### Computed band gaps across crystals of three elements

We calculated the band gaps for 9 crystals of three elements using LDA in VASP, and the results are gathered in the table. Be aware that the structures were not relaxed with the same method. The relaxation was done earlier with r2SCAN+D3(BJ). Unlike the other columns, the mean atomic mass comes from the formula alone and needs no calculation.

```
crystal   structure  band gap (eV)  mean atomic mass (u)
MoTe4Br         P-1          0.769                114.38
TiClO          Pmmn          0.000                 33.11
WTeSe           R3m          0.830                130.14
Mo2Se3S      Pmn2_1          0.758                 76.81
MoSeS          Pnma          0.830                 68.99
TaNbS4         P2/m          0.000                 67.02
ReMoS4          R3m          0.000                 68.40
MoTeSe          R3m          0.669                100.84
Zr3Se2S4        P-1          0.527                 62.21
```

The mean atomic mass barely separates MoSeS from ReMoS4, 68.99 u against 68.40 u, while the band gap does: 0.830 eV for MoSeS and 0.000 eV for ReMoS4. By and large, the mean atomic mass and the band gap rise together here: where the mean atomic mass is higher, the band gap is usually larger too. Compare ReMoS4 with Zr3Se2S4. The mean atomic mass is 68.40 u for ReMoS4 and 62.21 u for Zr3Se2S4, so ReMoS4 has the higher mean atomic mass. Even so, its band gap is smaller: 0.000 eV against 0.527 eV. For the 5 entries that contain selenium, the band gap averages 0.723 eV. For all other entries the average is 0.192 eV.